This table gives computed density and formation energy for 11 crystals of space group Imm2. The calculations used PET-OMat-S as implemented in UPET. Such calculations leave open whether each of these crystals can be made. Some are so far known only on paper.

<table>
<tr><th>crystal</th><th>density (g/cm³)</th><th>formation energy (eV/atom)</th></tr>
<tr><td>Si4GeSnC4</td><td>4.39</td><td>0.225</td></tr>
<tr><td>InBiTeS2</td><td>4.41</td><td>-0.241</td></tr>
<tr><td>Ga3SbP2</td><td>4.61</td><td>-0.286</td></tr>
<tr><td>SrAl2In2</td><td>4.74</td><td>-0.231</td></tr>
<tr><td>Mg5ZnCdSe7</td><td>4.78</td><td>-0.998</td></tr>
<tr><td>SiGeSn2</td><td>4.85</td><td>0.096</td></tr>
<tr><td>YSc4AlInN7</td><td>5.08</td><td>-1.409</td></tr>
<tr><td>Al2In3Sb3N2</td><td>5.43</td><td>0.075</td></tr>
<tr><td>MgCdHg3S5</td><td>5.75</td><td>-0.483</td></tr>
<tr><td>ZrNb2Ru2N5</td><td>8.54</td><td>-0.528</td></tr>
<tr><td>CoCuPt</td><td>13.56</td><td>-0.038</td></tr>
</table>

The density and the formation energy show no clear relation in this table. CoCuPt has the highest density in the table, at 13.56 g/cm³. Si4GeSnC4 has the lowest, at 4.39 g/cm³. Consider SrAl2In2 and Mg5ZnCdSe7. Their densities are close (4.74 g/cm³ and 4.78 g/cm³). Their formation energies are clearly different (-0.231 eV/atom and -0.998 eV/atom).